### Longitudinal speed of sound, transverse speed of sound, bulk modulus and formation energy for a set of crystals of space group C2/m that contain oxygen

The longitudinal speed of sound, transverse speed of sound, bulk modulus and formation energy given here for 13 crystals of space group C2/m that contain oxygen are calculated values (SevenNet-0, SevenNet).

```
crystal       longitudinal speed of sound (km/s)  transverse speed of sound (km/s)  bulk modulus (GPa)  formation energy (eV/atom)
ThZr2O6                                     5.56                             2.857              124.86                     −3.5143
Al4SnO8                                     7.81                             4.290              152.02                     −2.7120
Hf2SiGeO8                                   7.08                             3.881              226.52                     −2.7590
Hf2NbGeO8                                   6.15                             3.261              195.18                     −2.6323
Al4SiO8                                     9.45                             5.332              177.06                     −2.9451
La8TeSe2SO8                                 4.61                             2.499               79.12                     −3.0995
YScSi2O7                                    7.70                             3.966              139.08                     −3.2342
Sc2Sn2O7                                    5.99                             2.873              110.52                     −2.4276
Al2Ga2SiO8                                  8.17                             4.546              171.06                     −2.5030
Mg5SnO6                                     6.71                             3.194              134.75                     −2.2835
La2ScAlO6                                   6.40                             3.308              158.44                     −3.4416
Sr2ZrRuO6                                   6.23                             2.981              153.96                     −2.5341
NaLi3H8Cl4O4                                4.69                             2.486               24.03                     −1.4084
```

A higher transverse speed of sound is mostly accompanied by a higher bulk modulus in this table. An exception is Al4SnO8: its transverse speed of sound is higher than that of Hf2NbGeO8 (4.290 km/s against 3.261 km/s), yet its bulk modulus is lower (152.02 GPa against 195.18 GPa).

The calculations give no information on the synthesizability of all of these crystals. Several exist only as computed structures.